To get a feel for how such data can be read, we start from a table of 6 films that contain tin. Their band gap, electron affinity and ionisation energy were calculated with RPBE in SIESTA 5.4.2.

```
crystal         crystal structure                    film  band gap (eV)  electron affinity (eV)  ionisation energy (eV)
Si2Sn3O10(001)                  –  8 Å, Si at the surface           0.32                    7.37                   7.692
SnO2(001)                       –  8 Å, Sn at the surface           0.37                    5.80                   6.162
MgSnAs2(11-20)                R3m                   8.7 Å           0.55                    4.35                   4.900
GeSn(001)                    Pmma         6.3 Å, H-capped           0.55                    4.35                   4.895
Hf2Sn3O10(001)                  –  8 Å, Hf at the surface           1.21                    3.66                   4.868
Sn4PbTe5(110)              I4/mmm                  12.9 Å           0.76                    3.41                   4.167
```

Reading down the column, we find that the electron affinity is largest for Si2Sn3O10(001), at 7.37 eV, and smallest for Sn4PbTe5(110), at 3.41 eV. The ionisation energy and the electron affinity generally go up together here: where the ionisation energy is higher, the electron affinity is usually larger too. It can also help to split the table into groups. The 3 crystals that contain oxygen have a mean electron affinity of 5.61 eV, while the rest have a mean of 4.04 eV.